I ran PET-OMAD-S calculations in UPET 0.3.1 for 7 crystals of space group Pm. The table gives their longitudinal speed of sound and Young's modulus.

```json
[
  {"crystal": "Si8GeC7", "longitudinal speed of sound (km/s)": 10.35, "Young's modulus (GPa)": 335},
  {"crystal": "ZrTiSiGe", "longitudinal speed of sound (km/s)": 6.32, "Young's modulus (GPa)": 202},
  {"crystal": "PdPt3Si2Ge2", "longitudinal speed of sound (km/s)": 4.52, "Young's modulus (GPa)": 159},
  {"crystal": "YSc2AlN4", "longitudinal speed of sound (km/s)": 7.24, "Young's modulus (GPa)": 137},
  {"crystal": "ZrHfPd2Si4", "longitudinal speed of sound (km/s)": 5.00, "Young's modulus (GPa)": 112},
  {"crystal": "AlIn5As3P3", "longitudinal speed of sound (km/s)": 4.51, "Young's modulus (GPa)": 75},
  {"crystal": "AlGaIn3Sb5", "longitudinal speed of sound (km/s)": 3.76, "Young's modulus (GPa)": 59}
]
```

Crystals with a higher longitudinal speed of sound mostly have a higher Young's modulus as well. It is a tendency, not a strict rule. Compare YSc2AlN4 with ZrTiSiGe. YSc2AlN4 has the higher longitudinal speed of sound of the two, 7.24 km/s against 6.32 km/s. Its Young's modulus is still lower, 137 GPa against 202 GPa. The highest longitudinal speed of sound belongs to Si8GeC7, with 10.35 km/s. The lowest belongs to AlGaIn3Sb5, with 3.76 km/s. Keep in mind that these calculations say nothing about whether each crystal can actually be made. A few are known only on paper.